Calculations with PBEsol in GPAW 26.7.0 gave the substitution energy, distance to the site's neighbours, maximum gap near the Fermi level and change in volume per atom of the 9 point defects in crystals that contain caesium listed here.

<table>
<tr><th>crystal</th><th>crystal structure</th><th>defect</th><th>substitution energy (eV)</th><th>mean distance to neighbours (Å)</th><th>max. gap near the Fermi level (eV)</th><th>change in volume (%)</th></tr>
<tr><td>Cs2PtH6</td><td>Fm-3m</td><td>Sb-doped, cell of 36 atoms</td><td>4.8</td><td>1.919</td><td>2.5</td><td>1.22</td></tr>
<tr><td>Cs2LiInCl4</td><td>P4mm</td><td>Te-doped, cell of 32 atoms</td><td>3.8</td><td>2.788</td><td>2.3</td><td>1.35</td></tr>
<tr><td>Cs2IBr</td><td>I4/mmm</td><td>Te-doped, −0.8% biaxial strain in the (001) plane, cell of 32 atoms</td><td>3.1</td><td>3.866</td><td>3.0</td><td>1.02</td></tr>
<tr><td>Cs2SiSe4</td><td>C2/m</td><td>Ga-doped, cell of 28 atoms</td><td>0.9</td><td>2.424</td><td>1.6</td><td>-0.70</td></tr>
<tr><td>Cs2SnI6</td><td>Fm-3m</td><td>Bi-doped, cell of 36 atoms</td><td>0.3</td><td>3.052</td><td>1.3</td><td>0.58</td></tr>
<tr><td>Cs3RbF4</td><td>Pm-3m</td><td>Ba-doped, cell of 32 atoms</td><td>0.3</td><td>2.612</td><td>4.9</td><td>3.47</td></tr>
<tr><td>Cs2P3</td><td>Fmmm</td><td>K-doped, cell of 30 atoms</td><td>0.3</td><td>3.473</td><td>0.7</td><td>-1.21</td></tr>
<tr><td>Cs6ZnSnS6</td><td>Cm</td><td>Cl-doped, cell of 28 atoms</td><td>-0.2</td><td>2.829</td><td>0.9</td><td>0.67</td></tr>
<tr><td>Cs3Sb2Cl9</td><td>P321</td><td>Bi-doped, cell of 28 atoms</td><td>-0.4</td><td>2.695</td><td>2.3</td><td>1.01</td></tr>
</table>

No crystal in the table exceeded Ba-doped Cs3RbF4 in maximum gap near the Fermi level, which came to 4.9 eV, and none fell below K-doped Cs2P3, at 0.7 eV. The table showed a tendency for crystals of larger change in volume per atom to have a larger maximum gap near the Fermi level. The tendency did not hold for Te-doped Cs2LiInCl4 and Te-doped Cs2IBr. With a larger change in volume per atom (1.35 % against 1.02 %), Te-doped Cs2LiInCl4 nevertheless had the smaller maximum gap near the Fermi level of the two (2.3 eV against 3.0 eV). Only neutral defects were considered, and the energies assumed exchange of atoms with the pure elements.